Calculated minimum optical phonon frequency and effective electron mass of crystals of space group Pmm2 that contain nitrogen

The table below lists the calculated minimum optical phonon frequency and effective electron mass of 7 crystals of space group Pmm2 that contain nitrogen, obtained with PBE in VASP.

| crystal | min. optical phonon at Γ (cm⁻¹) | electron mass (mₑ) |
|---|---|---|
| YScIn2N4 | 89.2 | 0.2 |
| Sc5In3N8 | 100.1 | 0.3 |
| YScAl2N4 | -196.3 | 0.4 |
| ScAl2InN4 | -285.1 | 0.2 |
| TaNb3N4 | 122.8 | 0.5 |
| B4P3N | 265.2 | 0.4 |
| YAl2InN4 | -332.9 | 0.1 |

As a rule, though not without exceptions, a larger effective electron mass goes together with a higher minimum optical phonon frequency in this table. Compare YScAl2N4 with Sc5In3N8. With 0.4 mₑ against 0.3 mₑ, YScAl2N4 has the larger effective electron mass, and still its minimum optical phonon frequency is lower: -196.3 cm⁻¹ against 100.1 cm⁻¹. Before reading the table further, recall the convention: a phonon frequency listed as negative is imaginary. Such a frequency tells us that this form of the structure is not stable.